Listed below are the minimum optical phonon frequency and density of 17 crystals of space group I4/m. All values are calculated, with PBE as the method and VASP as the program.

| crystal | min. optical phonon at Γ (cm⁻¹) | density (g/cm³) |
|---|---|---|
| Mg4ZnS5 | 32 | 3.05 |
| Mg4ZnO5 | 184 | 4.15 |
| Ca2MgMoO6 | -127 | 4.16 |
| YAl4N5 | -193 | 4.46 |
| Mg4ZnSe5 | -28 | 4.50 |
| YSc4N5 | 181 | 4.61 |
| Sr2ZrTiO6 | -38 | 5.16 |
| Ga2Te5 | 57 | 5.52 |
| Sr2ZrSnO6 | -83 | 5.71 |
| MgCd2MoO6 | -154 | 6.16 |
| MgZn2WO6 | -256 | 6.41 |
| Ba2CaWO6 | 23 | 6.50 |
| Tl2Te5 | 19 | 6.58 |
| Sr2SnPbO6 | -111 | 6.81 |
| Zr4HfO10 | 104 | 7.01 |
| MgMoPb2O6 | -65 | 8.10 |
| HfTiPb2O6 | -71 | 9.20 |

The minimum optical phonon frequency ranges from -256 cm⁻¹ for MgZn2WO6 to 184 cm⁻¹ for Mg4ZnO5. No clear relation between density and minimum optical phonon frequency is apparent in this table. Along Mg4ZnO5 184 cm⁻¹, Mg4ZnS5 32 cm⁻¹, Mg4ZnSe5 -28 cm⁻¹, where a single element descends its group, each step brings a decrease in the minimum optical phonon frequency. Negative values appear in the phonon frequency table as a way of recording imaginary frequencies. A structure with such modes cannot be regarded as stable in this form.